Collected here are the effective electron mass, band gap and volume per atom of 10 crystals of four elements, as obtained from LDA calculations in GPAW. No calculation is needed for the mean atomic mass, which is given by the formula.

```json
[
  {"crystal": "ScAl2GaN4 (Pm)", "electron mass (mₑ)": 0.3, "mean atomic mass (u)": 28, "band gap (eV)": 3.333, "volume per atom (Å³)": 11.42},
  {"crystal": "Mg3Zn2Cd3S8 (Pm)", "electron mass (mₑ)": 0.2, "mean atomic mass (u)": 50, "band gap (eV)": 1.792, "volume per atom (Å³)": 21.62},
  {"crystal": "CsBa2PI2 (P-6m2)", "electron mass (mₑ)": 0.4, "mean atomic mass (u)": 115, "band gap (eV)": 0.988, "volume per atom (Å³)": 40.72},
  {"crystal": "ZnCdSi2As4 (I-4)", "electron mass (mₑ)": 0.1, "mean atomic mass (u)": 67, "band gap (eV)": 0.890, "volume per atom (Å³)": 21.88},
  {"crystal": "Zn4TeSe2S (Pmm2)", "electron mass (mₑ)": 0.1, "mean atomic mass (u)": 72, "band gap (eV)": 0.984, "volume per atom (Å³)": 21.83},
  {"crystal": "Al4SbAsP2 (Pmm2)", "electron mass (mₑ)": 0.3, "mean atomic mass (u)": 46, "band gap (eV)": 0.464, "volume per atom (Å³)": 22.51},
  {"crystal": "ZrSnPb2O6 (R3m)", "electron mass (mₑ)": 0.3, "mean atomic mass (u)": 72, "band gap (eV)": 2.948, "volume per atom (Å³)": 13.63},
  {"crystal": "Cs2LiGaH6 (P-3m1)", "electron mass (mₑ)": 0.4, "mean atomic mass (u)": 35, "band gap (eV)": 1.451, "volume per atom (Å³)": 14.64},
  {"crystal": "MgSi2GeO6 (R3)", "electron mass (mₑ)": 1.2, "mean atomic mass (u)": 25, "band gap (eV)": 2.845, "volume per atom (Å³)": 11.16},
  {"crystal": "Sc2TaNbO8 (P-1)", "electron mass (mₑ)": 2.1, "mean atomic mass (u)": 41, "band gap (eV)": 3.826, "volume per atom (Å³)": 11.14}
]
```

The volume per atom spans from 11.14 Å³ for Sc2TaNbO8 up to 40.72 Å³ for CsBa2PI2. On the whole, a larger band gap goes with a smaller volume per atom in this table. Compared with ZnCdSi2As4, CsBa2PI2 has the larger band gap (0.988 eV against 0.890 eV). Even so, its volume per atom is larger: 40.72 Å³ against 21.88 Å³. A mean volume per atom of 11.98 Å³ is found for the 3 crystals that contain oxygen, compared with 22.09 Å³ for the others.

It is usual for LDA to give volumes slightly below measured values, so that densities come out slightly too high.